For 10 point defects in crystals that contain tantalum, the substitution energy and density of states near the Fermi level were calculated with PBE+D3(BJ) in VASP 6.6.1. The values are given below.

| crystal | crystal structure | defect | substitution energy (eV) | DOS within 0.4 eV of the Fermi level (states/eV per atom) |
|---|---|---|---|---|
| TaMoTeS3 | P3m1 | Bi-doped, cell of 24 atoms | 4.48 | 0.231 |
| TaSnSe4 | P-3m1 | In-doped, cell of 24 atoms | 1.01 | 0.246 |
| TaWS4 | P-6m2 | Cr-doped, +1% biaxial strain in the (0001) plane, cell of 24 atoms | 1.22 | 0.267 |
| TaWSe2S2 | P3m1 | Bi-doped, cell of 36 atoms | 4.56 | 0.313 |
| TaSnSe2S2 | Pm | Cl-doped, cell of 24 atoms | -0.76 | 0.316 |
| TaPt2Se2S4 | P-3m1 | I-doped, cell of 36 atoms | 0.73 | 0.342 |
| TaNbW2S8 | Pmm2 | Bi-doped, cell of 24 atoms | 4.55 | 0.365 |
| TaVS4 | P-6m2 | Sb-doped, cell of 24 atoms | 4.70 | 0.477 |
| TaS2 | P6_3/mmc | As-doped, cell of 24 atoms | 2.34 | 0.644 |
| TaSe2 | P6_3mc | Sb-doped, cell of 36 atoms | 1.87 | 0.663 |

No clear relation between the substitution energy and the density of states near the Fermi level is seen in this table. The highest density of states near the Fermi level in the table is found for Sb-doped TaSe2 (0.663 states/eV per atom), the lowest for Bi-doped TaMoTeS3 (0.231 states/eV per atom). Defect energies are given for neutral defects, with atoms exchanged with the pure elements.